Density, density of states near the Fermi level, lattice parameter c and volume per atom for crystals of space group P4/mmm

The table below lists the density, density of states near the Fermi level, lattice parameter c and volume per atom of 8 crystals of space group P4/mmm. All values were calculated with PBE+U in VASP.

<table>
<tr><th>crystal</th><th>density (g/cm³)</th><th>DOS within 0.2 eV of the Fermi level (states/eV per atom)</th><th>c (Å)</th><th>volume per atom (Å³)</th></tr>
<tr><td>KPd2As2</td><td>6.334</td><td>0.63</td><td>5.5296</td><td>21.07</td></tr>
<tr><td>SrPd2As2</td><td>7.213</td><td>0.41</td><td>5.5308</td><td>20.73</td></tr>
<tr><td>LaPd2As2</td><td>8.255</td><td>0.39</td><td>5.6257</td><td>20.18</td></tr>
<tr><td>BaPd2As2</td><td>7.384</td><td>0.39</td><td>5.7669</td><td>22.49</td></tr>
<tr><td>Ca2TiTaO6</td><td>5.342</td><td>0.22</td><td>7.9700</td><td>12.59</td></tr>
<tr><td>Sr2TiTaO6</td><td>6.370</td><td>0.22</td><td>8.0623</td><td>13.04</td></tr>
<tr><td>TiTaPb2O6</td><td>9.314</td><td>0.33</td><td>8.0913</td><td>13.18</td></tr>
<tr><td>Ba2TiTaO6</td><td>7.218</td><td>0.24</td><td>8.2295</td><td>13.79</td></tr>
</table>

Averaged over the 4 crystals that contain palladium, the density of states near the Fermi level is 0.46 states/eV per atom. Over all the others, it is 0.25 states/eV per atom. Crystals with a higher density of states near the Fermi level mostly have a larger volume per atom as well. The trend is not followed by SrPd2As2 and BaPd2As2. The density of states near the Fermi level of SrPd2As2 is higher (0.41 states/eV per atom, against 0.39 states/eV per atom for BaPd2As2), while the volume per atom of SrPd2As2, at 20.73 Å³, is smaller than the 22.49 Å³ of BaPd2As2.